# Electron affinity, ionisation energy, minimum direct gap and surface energy in films with (001) faces, calculated values

PBE calculations in GPAW 26.7.0 supply the electron affinity, ionisation energy, minimum direct gap and surface energy for the 12 films with (001) faces of this table.

```
crystal,crystal structure,film,electron affinity (eV),ionisation energy (eV),minimum direct gap (eV),surface energy (J/m²)
BaF2(001),Pnma,8.0 Å,1.1,6.95,6.0,0.4
RbBH4(001),F-43m,7.0 Å,1.0,6.57,5.6,0.1
Cs2CdF4(001),I4/mmm,22.3 Å,1.5,5.50,4.6,0.1
Na3HF2(001),C2/m,19.0 Å,0.8,4.63,3.8,0.4
SiO2(001),P4_32_12,8.8 Å,4.5,8.10,3.7,1.9
TiGe2O6(001),C2,11.7 Å,4.8,8.39,3.6,0.7
ScTaO4(001),P2/c,5.2 Å,3.9,6.83,3.0,1.1
MgSiO3(001),C2/m,11.1 Å,3.5,6.09,2.6,1.4
AgCl(001),rock salt,5.6 Å,4.4,5.82,2.3,0.1
Si3GeO8(001),Immm,9.2 Å,5.4,7.48,2.2,1.0
ZnS2(001),Pa-3,6.0 Å,3.8,5.24,2.0,0.1
TiSi2O6(001),C2/c,5.0 Å,6.7,7.26,0.6,1.7
```

- TiSi2O6(001) has the largest electron affinity in the table (6.7 eV). The smallest belongs to Na3HF2(001) (0.8 eV).
- Crystals with a larger minimum direct gap tend to have a smaller electron affinity, though not in every case.
- TiGe2O6(001) has a larger minimum direct gap than ZnS2(001) (3.6 eV against 2.0 eV). Its electron affinity, at 4.8 eV, is nevertheless larger than the 3.8 eV of ZnS2(001).
- A mean electron affinity of 1.1 eV holds for the 3 crystals that contain fluorine, and one of 4.2 eV for the others.